# Computed density, minimum direct gap and volume per atom across crystals of space group R3m that contain sulfur

Below are 6 crystals of space group R3m that contain sulfur with their density, minimum direct gap and volume per atom, as calculated using VASP with r2SCAN+rVV10.

```
crystal    density (g/cm³)  minimum direct gap (eV)  volume per atom (Å³)
SnPb4TeS4            7.369                    0.450                  27.1
HfSeS                6.783                    1.266                  23.6
As2Te2S              5.792                    0.748                  25.1
BiSbS3               5.618                    0.750                  25.2
GeSnTeS              5.573                    0.458                  26.1
MgCdS2               3.513                    2.393                  23.7
```

At the top of the minimum direct gap range sits MgCdS2 with 2.393 eV. At the bottom is SnPb4TeS4 with 0.450 eV. By and large, minimum direct gap decreases as volume per atom increases across these crystals.

Compare BiSbS3 with As2Te2S. The volume per atom of BiSbS3 is larger (25.2 Å³ against 25.1 Å³), yet its minimum direct gap (0.750 eV) is larger than that of As2Te2S (0.748 eV). For HfSeS and MgCdS2, volume per atom is almost identical at 23.6 Å³ and 23.7 Å³, whereas minimum direct gap differs clearly, at 1.266 eV and 2.393 eV.